Calculated density of states near the Fermi level and Fermi velocity of crystals of two elements

What follows is a table of density of states near the Fermi level and Fermi velocity for 14 crystals of two elements, computed with SIESTA 5.4.2 at the PW91 level. The geometries come from an earlier relaxation with PBE and were kept as they were for the present calculations. No calculation is needed for the mean atomic mass, which is obtained from the composition given by the formula.

```
crystal   structure  mean atomic mass (u)  DOS within 0.2 eV of the Fermi level (states/eV per atom)  mean Fermi velocity (×10⁵ m/s)
FePd        WC type                 81.13                                                        1.0                             3.2
NbIr3    Cu3Au type                167.39                                                        0.4                             6.0
Ni3Sn         Fm-3m                 73.70                                                        0.7                             4.5
Ni3Pd          Cmmm                 70.62                                                        1.7                             2.4
CuO        P4_2/mmc                 39.77                                                        0.5                             3.0
Cu3Pd    Cu3Au type                 74.26                                                        0.4                             7.2
TaW2           Fmmm                182.88                                                        0.4                             7.6
NiRu           R-3m                 79.88                                                        1.4                             3.5
HfNb           R-3m                135.70                                                        1.5                             4.8
NiPt           R-3m                126.89                                                        1.5                             3.0
InTe      rock salt                121.21                                                        0.5                             9.4
Ni3Pd         Fm-3m                 70.62                                                        1.6                             2.2
Ni3Au         Fm-3m                 93.26                                                        1.4                             2.1
FePt        WC type                125.46                                                        0.9                             3.6
```

The densities of states near the Fermi level and Fermi velocities in the table broadly move in opposite directions, so that a crystal with a higher density of states near the Fermi level usually has a lower Fermi velocity. Set against CuO, HfNb breaks the pattern: with 1.5 states/eV per atom its density of states near the Fermi level is higher than the 0.5 states/eV per atom of CuO, but with 4.8 ×10⁵ m/s its Fermi velocity is higher than the 3.0 ×10⁵ m/s of CuO. The 6 crystals that contain nickel have a mean density of states near the Fermi level of 1.4 states/eV per atom, compared with 0.7 states/eV per atom for the rest.